For 15 crystals of space group Cmc2_1, we calculated the band gap and volume per atom with AM05 in SIESTA, and the results are listed in the table. The mean atomic mass follows from the formula of each crystal and was not calculated.

```
crystal   band gap (eV)  mean atomic mass (u)  volume per atom (Å³)
MgTi2O5           2.811                  25.0                  11.5
ZnCd2Te3          0.951                 112.2                  32.7
MgZn2O3           1.742                  33.8                  12.0
MgHg2O3           0.000                  78.9                  15.1
Na2NiO2           0.605                  27.3                  11.9
SiSb2O5           2.386                  44.0                  13.5
BaZnF4            5.009                  46.5                  15.1
SrZnF4            4.790                  38.2                  14.0
Na2GeO3           2.965                  27.8                  14.3
Si2N2O            5.300                  20.0                  11.9
Ti2N2O            2.106                  27.9                  16.3
Ti2SN2            1.312                  31.2                  17.7
Na2SiO3           3.999                  20.3                  13.1
ZnPbF4            4.638                  58.1                  14.3
Li2SiO3           5.126                  15.0                  10.0
```

The largest volume per atom in the table belongs to ZnCd2Te3, at 32.7 Å³, and the smallest to Li2SiO3, at 10.0 Å³. As a rule, the crystals with a larger volume per atom also have a higher mean atomic mass, though the rule is not strict.

A counterexample is Ti2SN2, which has a larger volume per atom than ZnPbF4 (17.7 Å³ against 14.3 Å³) and still a mean atomic mass that is lower (31.2 u against 58.1 u). Another pair that goes against the trend is Ti2N2O and SiSb2O5. The volume per atom of Ti2N2O is larger, 16.3 Å³ versus 13.5 Å³, but its mean atomic mass of 27.9 u is lower than the 44.0 u of SiSb2O5. Among the crystals that contain oxygen, of which there are 10, the volume per atom averages 13.0 Å³. The rest of the table averages 18.8 Å³.

Keep in mind that AM05 tends to give band gaps below the measured values.